Using the unnamed code with PBE, we calculated the density, band gap and volume per atom of 14 crystals that contain sulfur. The table summarises these values.

| crystal | structure | density (g/cm³) | band gap (eV) | volume per atom (Å³) |
|---|---|---|---|---|
| Be3CdS2 | P4/mmm | 3.16 | 0.00 | 17.84 |
| Zr3S2 | Cmc2_1 | 5.59 | 0.00 | 20.06 |
| Zn2S | P-4m2 | 4.72 | 0.00 | 19.09 |
| Hf2WS2 | P-3m1 | 8.72 | 0.00 | 23.05 |
| NaS6 | Fm-3m | 2.82 | 0.00 | 18.09 |
| CrB3S2 | P6/mmm | 2.29 | 0.00 | 17.94 |
| MgCd3S4 | I4/mmm | 5.05 | 0.25 | 20.13 |
| Cd4SeS3 | P6_3mc | 4.82 | 0.95 | 26.92 |
| LaAgS2 | Pmmn | 5.52 | 1.42 | 23.39 |
| MgBeS3 | P3m1 | 2.37 | 1.44 | 18.13 |
| Ba2TeS | P4/mmm | 4.62 | 1.79 | 39.04 |
| BaS | Pm | 4.29 | 2.04 | 32.83 |
| CaS | rock salt | 2.57 | 2.38 | 23.30 |
| MgS | P3m1 | 2.02 | 3.37 | 23.12 |

There is a general tendency for the volume per atom to be larger in crystals whose band gap is larger. Not every pair follows this. Although MgBeS3 has a larger band gap than Hf2WS2 (1.44 eV against 0.00 eV), its volume per atom is smaller (18.13 Å³ against 23.05 Å³).